Calculations with PET-OMat-S in UPET give the mean nearest-neighbour distance, transverse speed of sound and Young's modulus of the 11 crystals of space group Cm listed in the table below. Unlike the other columns, the mean atomic mass is not calculated but follows from the formula alone.

| crystal | mean atomic mass (u) | mean nearest-neighbour distance (Å) | transverse speed of sound (km/s) | Young's modulus (GPa) |
|---|---|---|---|---|
| In2AuSb3 | 132.0 | 2.75 | 0.9 | 15.1 |
| SrCa5Li3Pt3 | 74.5 | 2.78 | 1.8 | 33.9 |
| In4SbPN2 | 80.0 | 2.33 | 2.0 | 61.9 |
| CuAu2Sn3 | 135.6 | 2.72 | 1.6 | 67.5 |
| AlGaIn3As4P | 77.2 | 2.52 | 2.5 | 77.5 |
| Ta3Te5Se | 140.0 | 2.72 | 2.1 | 96.7 |
| Si9Ge2Sn | 43.1 | 2.39 | 4.0 | 125.7 |
| YAlIn2N4 | 50.2 | 2.05 | 3.1 | 137.3 |
| Si9Ge | 32.5 | 2.37 | 4.7 | 143.1 |
| Nb5TeSeS2 | 81.7 | 2.59 | 2.9 | 156.4 |
| NaLi3Ge8N12 | 33.0 | 1.89 | 4.2 | 203.9 |

The highest Young's modulus in the table belongs to NaLi3Ge8N12 (203.9 GPa), the lowest to In2AuSb3 (15.1 GPa). On the whole, the transverse speed of sound is higher where the Young's modulus is higher. This is a tendency, not a strict law. Compare Nb5TeSeS2 with Si9Ge2Sn. The Young's modulus is 156.4 GPa for Nb5TeSeS2 and 125.7 GPa for Si9Ge2Sn, so that of Nb5TeSeS2 is higher. Even so, the transverse speed of sound of Nb5TeSeS2, 2.9 km/s, is lower than that of Si9Ge2Sn, 4.0 km/s. Taking the 3 crystals that contain germanium on their own, we find a mean Young's modulus of 157.6 GPa. For the remaining crystals the mean is 80.8 GPa.